The table below lists the lattice parameter a and Fermi velocity of 16 crystals with the Heusler structure that contain nickel, calculated with PBEsol in VASP. The mean atomic mass listed in the table follows from the formula of each crystal and does not depend on the calculations.

```
crystal,mean atomic mass (u),a (Å),mean Fermi velocity (×10⁵ m/s)
Y2NiIr,107.2,6.73,5.918
TaNi2Pb,126.4,6.20,4.650
HfNi2Sn,103.6,6.19,3.999
ScNi2Sn,70.3,6.18,3.759
NiAg2Ru,93.9,6.15,2.942
ZrTiNi2,64.1,6.15,3.121
Ni2AuSb,109.0,6.14,5.363
Ti2NiIr,86.7,6.06,3.166
Ni2PtSn,107.8,6.03,5.746
Ni2RuSn,84.3,5.97,1.571
TiNi2Ag,68.3,5.93,3.396
FeNi2Sb,73.7,5.92,2.504
MgZnNi2,51.8,5.82,4.553
Ni2OsSi,83.9,5.72,2.043
GaNi2Cu,62.7,5.65,4.939
Ni2CuSi,52.3,5.55,6.077
```

The lattice parameter a ranges from 5.55 Å for Ni2CuSi up to 6.73 Å for Y2NiIr. We can see a general tendency here: where the mean atomic mass is higher, the lattice parameter a is mostly larger as well. The tendency does not hold for Ni2PtSn and ScNi2Sn. With a higher mean atomic mass (107.8 u against 70.3 u), Ni2PtSn still has a smaller lattice parameter a (6.03 Å against 6.18 Å).